# Crystals that contain cadmium: formation energy, volume per atom and maximum atomic spin moment

This covers 11 crystals that contain cadmium. For each one the table gives formation energy, volume per atom and maximum atomic spin moment, calculated with PBE+U in VASP.

```
crystal	structure	formation energy (eV/atom)	volume per atom (Å³)	max. spin moment of an atom (μB)
V2Cd3O8	Pmc2_1	-1.95	14.8	0.00
V2CdP2O10	Fdd2	-2.49	11.4	1.08
VCdCu5O6	Cc	-1.15	11.8	1.14
VMnCd2O6	Cmcm	-1.50	16.1	1.88
Al2CdCo2O7	C2/c	-2.15	13.1	3.02
Cr2Cd4O7	P6_3/mmc	-1.58	14.4	3.11
K4CdFe3F12	R-3m	-2.74	16.5	3.77
CdFeNi4O8	F-43m	-1.19	11.0	4.18
Cd2Fe2O5	Cc	-1.51	12.8	4.25
Mn2CdSiO5	P4/nmm	-2.27	12.5	4.64
GdCdBi2	P6/mmm	-0.33	30.7	6.96
```

There is no clear trend between volume per atom and maximum atomic spin moment in these crystals. CdFeNi4O8 has the smallest volume per atom here, 11.0 Å³. At the other end is GdCdBi2, with 30.7 Å³.